Using SevenNet with SevenNet-l3i5, I obtained the maximum zone-centre phonon frequency without LO shift and volume per atom of 14 crystals of three elements, listed in the table below. The mean atomic mass follows from the formula alone and is not a result of the calculations.

```json
[
  {"crystal": "Pt4Si3Ge (Pmn2_1)", "max. phonon at Γ, no LO shift (cm⁻¹)": 375, "mean atomic mass (u)": 117.15, "volume per atom (Å³)": 15.835},
  {"crystal": "CoNiTe2 (P-3m1)", "max. phonon at Γ, no LO shift (cm⁻¹)": 202, "mean atomic mass (u)": 93.21, "volume per atom (Å³)": 17.989},
  {"crystal": "TaNbP2 (Pmma)", "max. phonon at Γ, no LO shift (cm⁻¹)": 374, "mean atomic mass (u)": 83.95, "volume per atom (Å³)": 16.103},
  {"crystal": "ZrVMo2 (P2/m)", "max. phonon at Γ, no LO shift (cm⁻¹)": 265, "mean atomic mass (u)": 83.52, "volume per atom (Å³)": 16.660},
  {"crystal": "In4AsP3 (Amm2)", "max. phonon at Γ, no LO shift (cm⁻¹)": 322, "mean atomic mass (u)": 78.39, "volume per atom (Å³)": 27.194},
  {"crystal": "HfMo3N4 (P4/mmm)", "max. phonon at Γ, no LO shift (cm⁻¹)": 569, "mean atomic mass (u)": 65.30, "volume per atom (Å³)": 10.589},
  {"crystal": "InCu7O4 (P2/m)", "max. phonon at Γ, no LO shift (cm⁻¹)": 616, "mean atomic mass (u)": 51.97, "volume per atom (Å³)": 13.763},
  {"crystal": "TiMoP2 (Imm2)", "max. phonon at Γ, no LO shift (cm⁻¹)": 375, "mean atomic mass (u)": 51.44, "volume per atom (Å³)": 14.864},
  {"crystal": "Ni4Si3Ge (R3)", "max. phonon at Γ, no LO shift (cm⁻¹)": 354, "mean atomic mass (u)": 48.96, "volume per atom (Å³)": 11.904},
  {"crystal": "Nb2AlN3 (P-6m2)", "max. phonon at Γ, no LO shift (cm⁻¹)": 763, "mean atomic mass (u)": 42.47, "volume per atom (Å³)": 10.363},
  {"crystal": "VCoB2 (I-4m2)", "max. phonon at Γ, no LO shift (cm⁻¹)": 753, "mean atomic mass (u)": 32.87, "volume per atom (Å³)": 8.477},
  {"crystal": "VSeO5 (Pnma)", "max. phonon at Γ, no LO shift (cm⁻¹)": 975, "mean atomic mass (u)": 29.99, "volume per atom (Å³)": 14.760},
  {"crystal": "ZrSO5 (Pnma)", "max. phonon at Γ, no LO shift (cm⁻¹)": 1166, "mean atomic mass (u)": 29.04, "volume per atom (Å³)": 16.626},
  {"crystal": "Si3GeO8 (Pmmm)", "max. phonon at Γ, no LO shift (cm⁻¹)": 901, "mean atomic mass (u)": 23.74, "volume per atom (Å³)": 8.420}
]
```

Looking at the mean atomic masses and maximum zone-centre phonon frequencies without LO shift together, a higher mean atomic mass is mostly accompanied by a lower maximum zone-centre phonon frequency without LO shift. For Pt4Si3Ge and In4AsP3, the trend is reversed: Pt4Si3Ge has the higher mean atomic mass of the two (117.15 u and 78.39 u), but the maximum zone-centre phonon frequency without LO shift of Pt4Si3Ge (375 cm⁻¹) is higher than that of In4AsP3 (322 cm⁻¹). The 4 crystals that contain oxygen have a mean maximum zone-centre phonon frequency without LO shift of 914 cm⁻¹, compared with 435 cm⁻¹ for the others.